Calculated density and maximum atomic spin moment of crystals of space group C222

In the table, 8 crystals of space group C222 are given with their density and maximum atomic spin moment, which were obtained from PBE calculations in VASP. The mean atomic mass column is obtained from the formula alone, not from the calculations.

```
crystal    density (g/cm³)  max. spin moment of an atom (μB)  mean atomic mass (u)
Cr2MoSn6              8.15                               2.9                   101
TiCr2Ge6              7.28                               1.1                    65
TiCr2Ga6              6.60                               2.8                    63
TaNbCr2O8             5.71                               2.8                    42
HfTiNb2O8             5.65                               0.6                    45
TaNbV2O8              5.61                               1.8                    42
Mn2SeS                4.10                               4.1                    55
HfV2O6                3.35                               0.9                    42
```

A tendency can be seen for the mean atomic mass to be higher in crystals whose density is higher. TaNbCr2O8 and Mn2SeS go against this. Although the density of TaNbCr2O8 (5.71 g/cm³) is higher than that of Mn2SeS (4.10 g/cm³), a lower mean atomic mass is obtained for TaNbCr2O8: 42 u against 55 u. Although the atoms of Mn2SeS are heavier on average, Mn2SeS has the lower density. The explanation lies in the volume per atom, which is 22.4 Å³ for Mn2SeS and 12.2 Å³ for TaNbCr2O8. Density being mass per volume, the extra room more than makes up for the higher mass. A mean density of 6.94 g/cm³ is found for the 4 crystals that contain chromium, compared with 4.68 g/cm³ for the rest.